**Transverse speed of sound, bulk modulus and formation energy of crystals that contain magnesium**

Calculations with PBEsol, run in VASP, supplied the transverse speed of sound, bulk modulus and formation energy of the 13 crystals that contain magnesium collected in the table below.

| crystal | structure | transverse speed of sound (km/s) | bulk modulus (GPa) | formation energy (eV/atom) |
|---|---|---|---|---|
| MgZnO2 | R-3m | 4.03 | 173.22 | -2.106 |
| MgZn3S4 | P-43m | 2.77 | 72.13 | -0.953 |
| Mg3SbAs | Cmme | 2.65 | 45.08 | -0.337 |
| Mg4AuRh3 | Im-3m | 2.64 | 122.29 | -0.479 |
| BaMg2SbAs | C2/m | 2.60 | 43.57 | -0.855 |
| Ca3MgGe2 | Pn-3m | 2.60 | 39.26 | -0.497 |
| BaMgSi | P4/nmm | 2.55 | 37.40 | -0.435 |
| Ba2Mg4BiAs3 | Cm | 2.54 | 44.69 | -0.856 |
| MgCuBi | half-Heusler | 2.05 | 64.76 | -0.137 |
| Mg2GaAgSe4 | I-42m | 1.90 | 53.25 | -0.809 |
| MgAg | R-3m | 1.89 | 69.69 | -0.117 |
| MgCd2TeS2 | P3m1 | 1.86 | 50.44 | -0.720 |
| MgTa2O6 | Amm2 | 1.82 | 60.22 | -2.729 |

No consistent relation between the bulk modulus and the formation energy emerges from these values. The formation energy spans a range from -2.729 eV/atom for MgTa2O6 up to -0.117 eV/atom for MgAg.